## Crystals that contain zinc: minimum optical phonon frequency, effective electron mass and Poisson's ratio

The following table holds calculated values. It gives the minimum optical phonon frequency, effective electron mass and Poisson's ratio for 7 crystals that contain zinc. The calculations used WC in SIESTA.

```
crystal    structure  min. optical phonon at Γ (cm⁻¹)  electron mass (mₑ)  Poisson's ratio
Zn4TeSe2S       Pmm2                            44.67               0.101           0.3243
TiZn2PbO6         R3                           115.34               0.363           0.3394
Zn3CdSeS3       P3m1                            29.26               0.131           0.3488
ZnHgS2        P6_3mc                            19.63               0.073           0.3848
ZnO         wurtzite                            54.18               0.150           0.4002
Zn3CdO4         Amm2                            49.08               0.108           0.4108
CaZn3O4         Amm2                            45.06               0.236           0.4205
```

The highest minimum optical phonon frequency belongs to TiZn2PbO6. The lowest minimum optical phonon frequency belongs to ZnHgS2. Where the minimum optical phonon frequency is higher, the effective electron mass is usually larger too. Compare Zn4TeSe2S with Zn3CdSeS3. The minimum optical phonon frequency is higher for Zn4TeSe2S (44.67 cm⁻¹ against 29.26 cm⁻¹). The effective electron mass is smaller for Zn4TeSe2S (0.101 mₑ against 0.131 mₑ). This runs against the tendency.

Not every crystal here has necessarily been made. The calculations cannot tell us which ones can be. Some exist only on paper.